# Band gaps across crystals that contain gallium

The table below lists the band gaps of 8 crystals that contain gallium, calculated with rev-vdW-DF2 in CP2K 2026.2. The structures used here come from an earlier relaxation with PBEsol. Keep in mind that the mean atomic mass comes straight from the formula, not from the calculations.

| crystal | structure | mean atomic mass (u) | band gap (eV) |
|---|---|---|---|
| LaGaO3 | R-3c | 51.3 | 3.61 |
| ScAlGaN3 | P3m1 | 30.6 | 2.53 |
| Al2GaAs2P | P3m1 | 50.8 | 1.32 |
| Hf5GaSn3 | P6_3/mcm | 146.5 | 0.00 |
| LiGaTe2 | I-42d | 83.0 | 1.67 |
| Nb2GaC | P6_3/mmc | 66.9 | 0.00 |
| GaAuTeSe | P4mm | 118.3 | 0.00 |
| Ga2Ag2Te3Se | Fmm2 | 102.1 | 0.00 |

The mean atomic mass mostly falls as the band gap rises. It does not hold for LaGaO3 and ScAlGaN3. Here the crystal with the larger band gap, LaGaO3 (3.61 eV against 2.53 eV), is also the one whose mean atomic mass is higher (51.3 u against 30.6 u).